## Table of net spin moment per atom and degree of spin polarisation near the Fermi level for crystals of space group R32

The following net spin moment per atom and degree of spin polarisation near the Fermi level of 6 crystals of space group R32 come from calculations I ran in GPAW 26.7.0 with PBE. The crystal structures were relaxed beforehand with PBEsol. Note on the table: the mean atomic mass is taken from the formula and is not a calculated quantity.

| crystal | net moment per atom (μB) | degree of spin polarisation (%) | mean atomic mass (u) |
|---|---|---|---|
| YTiAl2O6 | 0.10 | 100.00 | 28.7 |
| BaHfTi2O6 | 0.16 | 48.13 | 50.8 |
| CaZrRu2O6 | 0.16 | 32.73 | 42.9 |
| V2Ga3As3 | 0.20 | 31.00 | 67.0 |
| SrTi3O6 | 0.20 | 90.10 | 32.7 |
| V2In3As3 | 0.54 | 23.57 | 83.9 |

On the whole, the degree of spin polarisation near the Fermi level falls as the mean atomic mass rises, though not for every pair. The tendency does not hold for BaHfTi2O6 and CaZrRu2O6. Although BaHfTi2O6 has the higher mean atomic mass, 50.8 u compared with 42.9 u, its degree of spin polarisation near the Fermi level of 48.13 % is higher than the 32.73 % of CaZrRu2O6. Among the 3 entries that contain titanium, the degree of spin polarisation near the Fermi level averages 79.41 %. The remaining crystals average 29.10 %. The degree of spin polarisation near the Fermi level ranges from 23.57 % for V2In3As3 to 100.00 % for YTiAl2O6.